Below are calculated Debye temperature, elastic constant C44 and c-axis thermal expansion coefficient at 300 K for 10 crystals of space group P6/mmm. The method throughout is PET-OMAD-S, and the code is UPET 0.3.1.

```
crystal  elastic Debye temperature (K)  C44 (GPa)  c-axis thermal expansion coefficient at 300 K (×10⁻⁶/K)
SrGa2                              262      24.86                                                     22.9
AlB2                               933      26.81                                                     19.2
Ti                                 427      37.39                                                     28.0
InNi                               304      39.94                                                     22.8
SrZn5                              292      42.72                                                     15.9
CaZn5                              333      45.14                                                      6.7
YZn5                               347      58.32                                                     10.4
MgB2                              1045      67.88                                                      6.2
CaPt5                              296      84.88                                                      3.6
VB2                               1111     234.85                                                      8.1
```

Of all the entries, Ti has the largest c-axis thermal expansion coefficient at 300 K, at 28.0 ×10⁻⁶/K, and CaPt5 has the smallest, at 3.6 ×10⁻⁶/K. The c-axis thermal expansion coefficient at 300 K and the elastic constant C44 mostly move in opposite directions here, with a few crystals out of step. Take VB2 (c-axis thermal expansion coefficient at 300 K 8.1 ×10⁻⁶/K, elastic constant C44 234.85 GPa) and MgB2 (c-axis thermal expansion coefficient at 300 K 6.2 ×10⁻⁶/K, elastic constant C44 67.88 GPa). The first has the larger c-axis thermal expansion coefficient at 300 K, but its elastic constant C44 is higher, which goes against the trend.